### Computed formation energies for crystals that contain cobalt

The following table contains the formation energies of 10 crystals that contain cobalt. These values were obtained by calculation with PBEsol, run in Quantum ESPRESSO. The mean atomic mass was determined from the chemical formula and not from the calculations.

```
crystal       structure  formation energy (eV/atom)  mean atomic mass (u)
CoAu3        Cu3Au type                       0.258                   162
FeCoSn2            P2_1                       0.101                    88
Co3Pt2Re3          Amm2                      -0.040                   141
Al4CoCu            C2/m                      -0.213                    38
Nb4Co4Sn3Pb       P-43m                      -0.277                    98
CoPdSiGe           P4mm                      -0.354                    67
BeAlCo2         Heusler                      -0.405                    38
Al4CoPtRu2       P4/mmm                      -0.741                    71
HfCoNiSi2        P4/nmm                      -0.822                    70
Cr2CoO4          spinel                      -1.666                    32
```

Of the crystals in the table, CoAu3 had the highest formation energy, at 0.258 eV/atom, and Cr2CoO4 the lowest, at -1.666 eV/atom. A higher mean atomic mass was usually found in the crystals whose formation energy was higher. This tendency did not hold for Al4CoCu and Al4CoPtRu2. Although Al4CoCu had the higher formation energy (-0.213 eV/atom against -0.741 eV/atom), its mean atomic mass of 38 u was lower than the 71 u of Al4CoPtRu2.